## Computed values of elastic constant C11, Young's modulus and elastic constant C33: crystals of space group I-4m2

The table lists elastic constant C11, Young's modulus and elastic constant C33 for 12 crystals of space group I-4m2, calculated with SevenNet-l3i5 in SevenNet. Unlike the other quantities, the mean atomic mass requires no calculation beyond the formula.

```
crystal     C11 (GPa)  Young's modulus (GPa)  mean atomic mass (u)  C33 (GPa)
MgHg2Te2Se         58                   33.6                   127       43.4
Al5In2Sb7          67                   41.1                    87       55.7
Al3SbAs2           99                   70.6                    59       86.9
Si2Ge3Pb          104                   64.7                    80       89.7
Si9Sn             139                  103.6                    37      119.6
AlCoNiCu          241                  172.0                    52      224.0
ZrNbSi2O8         339                  222.2                    31      463.3
ZrHfGe2O8         345                  219.3                    45      421.2
ZrSi2SnO8         348                  224.1                    33      409.2
HfSi2SnO8         367                  236.5                    40      418.5
TiSi2SnO8         374                  217.4                    29      420.6
LuTaSi2O8         400                  254.6                    45      473.7
```

The highest elastic constant C11 in the table belongs to LuTaSi2O8 (400 GPa), the lowest elastic constant C11 to MgHg2Te2Se (58 GPa). The table shows a tendency for the Young's modulus to be higher in crystals whose elastic constant C11 is higher. An exception is TiSi2SnO8: its elastic constant C11 is higher than that of ZrNbSi2O8 (374 GPa against 339 GPa), but its Young's modulus is lower (217.4 GPa against 222.2 GPa). Along the series TiSi2SnO8 374 GPa, ZrSi2SnO8 348 GPa, HfSi2SnO8 367 GPa, the elastic constant C11 does not change monotonically down the group. The 6 crystals that contain oxygen have a mean elastic constant C11 of 362 GPa, the remaining ones a mean of 118 GPa.